### Calculated electron affinity and ionisation energy of films that contain gallium

Calculated values (WC, SIESTA) of the electron affinity and ionisation energy for 9 films that contain gallium follow. Relaxation of the structures was done first, with PBEsol.

| crystal | crystal structure | film | electron affinity (eV) | ionisation energy (eV) |
|---|---|---|---|---|
| VGaC2(11-20) | P6_3mc | 4.9 Å | 3.9 | 4.3 |
| Ga2CO(11-20) | R3m | 8.2 Å | 4.8 | 4.9 |
| GaIn2SbAs2(11-20) | P3m1 | 6.5 Å | 4.5 | 4.8 |
| GaAs(11-20) | wurtzite | 6.0 Å | 4.4 | 5.3 |
| Al5GaN6(10-10) | P31m | 9.4 Å | 3.0 | 5.9 |
| GaN(11-20) | wurtzite | 11.1 Å | 4.0 | 5.9 |
| GaPO4(100) | I-4 | 9.9 Å | 5.2 | 8.5 |
| GaInN2(11-20) | P3m1 | 6.7 Å | 4.5 | 5.5 |
| GaIn4Sb5(100) | Imm2 | 6.8 Å | 4.4 | 4.5 |

The largest electron affinity in the table belongs to GaPO4(100) (5.2 eV), the smallest to Al5GaN6(10-10) (3.0 eV). Knowing the ionisation energy of a crystal in this table says little about its electron affinity. The mean electron affinity is 3.8 eV among the 3 crystals that contain nitrogen and 4.5 eV among the rest.